**Computed values for crystals of space group P-6m2 that contain chlorine: maximum zone-centre phonon frequency without LO shift and lattice parameter a**

These are my PBEsol results from VASP for 13 crystals of space group P-6m2 that contain chlorine, listing the maximum zone-centre phonon frequency without LO shift and lattice parameter a of each.

```
crystal,"max. phonon at Γ, no LO shift (cm⁻¹)",a (Å)
Cs3BrCl2,144.4,4.787
NaSr2AsCl2,208.1,4.243
Ca2BrCl3,294.1,4.712
Sr2TlAsCl2,193.9,4.207
K3Br2Cl,172.9,4.429
Mg2BrCl3,346.4,4.316
Cd2BrCl3,297.8,4.515
Tl3Br2Cl,143.4,4.424
KSr2AsCl2,196.7,4.322
Zn2BrCl3,299.9,4.199
Na3BrCl2,245.8,3.936
Ag3Br2Cl,164.6,3.989
KPb2PCl2,235.3,4.107
```

Mg2BrCl3 has the highest maximum zone-centre phonon frequency without LO shift in the table at 346.4 cm⁻¹, and Tl3Br2Cl has the lowest maximum zone-centre phonon frequency without LO shift at 143.4 cm⁻¹. In this set, the maximum zone-centre phonon frequency without LO shift and the lattice parameter a don't seem to be connected in any obvious way.